**Table of volume per atom, degree of spin polarisation near the Fermi level and net spin moment per atom for crystals that contain bromine**

For 11 crystals that contain bromine, the volume per atom, degree of spin polarisation near the Fermi level and net spin moment per atom were computed with rev-vdW-DF2 using VASP, and the results are collected in the following table.

```
crystal            volume per atom (Å³)  degree of spin polarisation (%)  net moment per atom (μB)
VFeBr6 (R3)                       26.38                              5.2                     0.757
WMoBi2Br2 (P-6m2)                 23.84                             14.0                     0.091
Mn2BiBr (R3m)                     22.48                             21.2                     0.070
VMnBr2N2 (P-6m2)                  17.21                             33.0                     0.890
Cu2Br2O (Pmmm)                    21.63                             43.8                     0.208
CrNiBr3Cl3 (R3)                   23.23                             61.4                     0.248
CuBr2 (CdI2 type)                 23.22                             70.3                     0.330
Cr2SbIBr2 (Pmm2)                  26.55                             82.2                     1.100
FeBr2 (rutile)                    24.29                             99.6                     1.333
FeNiBr4 (C2/m)                    23.91                            100.0                     1.000
CrBr2 (CdI2 type)                 25.15                            100.0                     1.333
```

The net spin moments per atom roughly follow the degrees of spin polarisation near the Fermi level, with the larger net spin moments per atom found mostly among the crystals of higher degree of spin polarisation near the Fermi level. This does not hold for Cu2Br2O compared with VFeBr6. With a higher degree of spin polarisation near the Fermi level, 43.8 % versus 5.2 %, Cu2Br2O nonetheless has a smaller net spin moment per atom, 0.208 μB versus 0.757 μB. A further exception is found for CrNiBr3Cl3 and VMnBr2N2: CrNiBr3Cl3 has the higher degree of spin polarisation near the Fermi level (61.4 % against 33.0 %), yet its net spin moment per atom is smaller than that of VMnBr2N2 (0.248 μB against 0.890 μB). Separating the 3 crystals that contain iron from the others gives mean net spin moments per atom of 1.030 μB and 0.534 μB, respectively.

Calculations of this kind do not show whether all of these crystals can be made, and some of them exist only on paper.